Calculations with PBEsol, performed in the unnamed plane-wave code, provide the minimum direct gap, mean nearest-neighbour distance and elastic constant C33 of 8 crystals of space group I-4m2, which are shown in the table.

```json
[
  {"crystal": "TiSiO4", "minimum direct gap (eV)": 2.434, "mean nearest-neighbour distance (Å)": 1.797, "C33 (GPa)": 309.91},
  {"crystal": "NbInO4", "minimum direct gap (eV)": 2.414, "mean nearest-neighbour distance (Å)": 2.003, "C33 (GPa)": 177.15},
  {"crystal": "AlGa2As3", "minimum direct gap (eV)": 0.834, "mean nearest-neighbour distance (Å)": 2.452, "C33 (GPa)": 108.71},
  {"crystal": "Al2CuAsSe2", "minimum direct gap (eV)": 0.676, "mean nearest-neighbour distance (Å)": 2.411, "C33 (GPa)": 99.46},
  {"crystal": "Cd5S4O", "minimum direct gap (eV)": 0.647, "mean nearest-neighbour distance (Å)": 2.429, "C33 (GPa)": 70.77},
  {"crystal": "Cd3Te2Se", "minimum direct gap (eV)": 0.480, "mean nearest-neighbour distance (Å)": 2.731, "C33 (GPa)": 54.70},
  {"crystal": "Mg2Cd3Te5", "minimum direct gap (eV)": 1.254, "mean nearest-neighbour distance (Å)": 2.796, "C33 (GPa)": 48.57},
  {"crystal": "ZrHfS4", "minimum direct gap (eV)": 0.625, "mean nearest-neighbour distance (Å)": 2.510, "C33 (GPa)": 45.46}
]
```

In general, the mean nearest-neighbour distance is smaller where the elastic constant C33 is higher, with some exceptions. Not every pair follows this rule. With 108.71 GPa against 99.46 GPa, AlGa2As3 has a higher elastic constant C33 than Al2CuAsSe2, but its mean nearest-neighbour distance is larger: 2.452 Å compared with 2.411 Å.

The highest elastic constant C33 in the table belongs to TiSiO4 (309.91 GPa), while ZrHfS4 has the lowest (45.46 GPa). Of the crystals listed, 3 contain oxygen. Their mean elastic constant C33 is 185.94 GPa, while the mean for all others is 71.38 GPa.